# Maximum zone-centre phonon frequency without LO shift and density of crystals of space group I4/mmm

The table lists 10 crystals of space group I4/mmm. For each crystal it gives the maximum zone-centre phonon frequency without LO shift and density. All values were calculated with MACE-MPA-0 in MACE 0.3.16.

\begin{tabular}{lrr}
\hline
crystal & max. phonon at Γ, no LO shift (cm⁻¹) & density (g/cm³) \\
\hline
Ca4TaNbAl2O12 & 994 & 4.72 \\
Li2PbSb2O7 & 704 & 6.43 \\
LaRu2Ge2 & 254 & 8.37 \\
Al2SeO2 & 655 & 4.40 \\
Ba3Tl2O6 & 459 & 7.22 \\
TiVGe & 274 & 6.27 \\
Ba3Sc2O6 & 613 & 5.22 \\
CuPd3 & 201 & 10.80 \\
InNi4Sn2Sb & 177 & 8.01 \\
HfV3N4 & 551 & 8.42 \\
\hline
\end{tabular}

Crystals with a higher density mostly have a lower maximum zone-centre phonon frequency without LO shift. This is a tendency, not a strict rule. Compare Li2PbSb2O7 with Ba3Sc2O6. The density is higher for Li2PbSb2O7, at 6.43 g/cm³ against 5.22 g/cm³. The maximum zone-centre phonon frequency without LO shift of Li2PbSb2O7, 704 cm⁻¹, is nevertheless higher than that of Ba3Sc2O6, 613 cm⁻¹. Of all crystals here, CuPd3 has the highest density. Its value is 10.80 g/cm³. The lowest density is that of Al2SeO2, at 4.40 g/cm³.